We calculated the density of states near the Fermi level, maximum shift of a host atom and defect formation energy of 7 point defects in crystals that contain tin with rev-vdW-DF2, using VASP 6.6.1, and collected the results in this table.

```
crystal     crystal structure                                                defect  DOS within 0.4 eV of the Fermi level (states/eV per atom)  max. shift of a host atom (Å)  defect formation energy (eV)
Sn2TeS3                  P3m1     Te-on-Sn antisite (next to 6 S), cell of 24 atoms                                                       0.30                            0.1                          1.45
CdSnTeSe                  R3m                   Te-on-Se antisite, cell of 28 atoms                                                       0.19                            0.1                          0.11
PtSnSe4                  P2/m  Se vacancy (next to 1 Pt and 2 Sn), cell of 23 atoms                                                       0.17                            0.8                          1.55
SnO                    P4/nmm                     Sn interstitial, cell of 33 atoms                                                       0.12                            0.9                          6.86
Mo2Sn2Se7S               P3m1            Se vacancy (site 2 of 7), cell of 35 atoms                                                       0.51                            1.6                          2.56
CdSn5O6                  P4mm            Sn vacancy (site 1 of 5), cell of 23 atoms                                                       0.02                            1.8                          1.06
ReMoSn2S8                Pmm2                      S interstitial, cell of 25 atoms                                                       0.33                            2.7                          0.69
```

For this set, the density of states near the Fermi level and the maximum shift of a host atom look largely unrelated.

Defects are treated as neutral here, and the energies are for atoms exchanged with the pure elements.